The table below lists the energy above the bulk and effective electron mass of 11 sheets that contain tellurium, all calculated with rev-vdW-DF2 in VASP 6.6.1.

| crystal | form | energy above the bulk (J/m²) | electron mass (mₑ) |
|---|---|---|---|
| W2TeSe2S | single layer | 0.37 | 0.49 |
| InSiTe3 | 3 layers | 0.30 | 0.25 |
| HfPt3Te4Se4 | single layer | 0.42 | 0.21 |
| In4TeSeS2 | 2 layers | 0.24 | 0.17 |
| Ga2TeSe | 3 layers | 0.28 | 0.13 |
| CdPTe3 | single layer | 0.32 | 0.12 |
| BiSbTe2Se | single layer | 0.35 | 0.11 |
| Sn2BiSb3Te8 | single layer | 0.34 | 0.10 |
| Ge2BiSb3Te8 | single layer | 0.38 | 0.09 |
| BiSb5Te9 | 2 layers | 0.36 | 0.08 |
| Bi2Te3 | 3 layers | 0.35 | 0.08 |

No crystal here exceeds HfPt3Te4Se4 in energy above the bulk, which reaches 0.42 J/m², and none falls below In4TeSeS2, at 0.24 J/m². Knowing the effective electron mass of a crystal here tells us little about its energy above the bulk.